# Calculated volume per atom, formation energy and density for crystals of space group Cm

For 9 crystals of space group Cm, the table reports the volume per atom, formation energy and density. These are calculated values: the unnamed code was used with PBEsol throughout.

```
crystal          volume per atom (Å³)  formation energy (eV/atom)  density (g/cm³)
CaMg5Se6                        27.41                       −1.29            3.207
SiGe                            21.27                        0.02            3.932
TaNb2Co3                        13.87                       −0.04           10.848
Hf2CoPt3Si4                     14.97                       −0.80           12.351
Ga6Sb2As3P                      20.22                       −0.01            6.281
Al3Ga2In4Sb3As6                 27.10                       −0.18            5.088
Ga6Sb4AsP                       25.93                       −0.18            5.397
AlGaSbAs                        25.67                       −0.23            4.745
Zn3CdHg2O6                      12.77                       −0.96            8.734
```

In most cases, a crystal whose volume per atom is larger has a density that is lower, although there are exceptions. Not every pair follows the trend. Hf2CoPt3Si4, whose volume per atom is larger than that of Zn3CdHg2O6 (14.97 Å³ versus 12.77 Å³), has a density of 12.351 g/cm³, which is higher than the 8.734 g/cm³ found for Zn3CdHg2O6. The heavier atoms of Hf2CoPt3Si4 account for its higher density. At 111.3 u on average against 67.1 u for Zn3CdHg2O6, they outweigh the effect of the larger volume per atom in Hf2CoPt3Si4.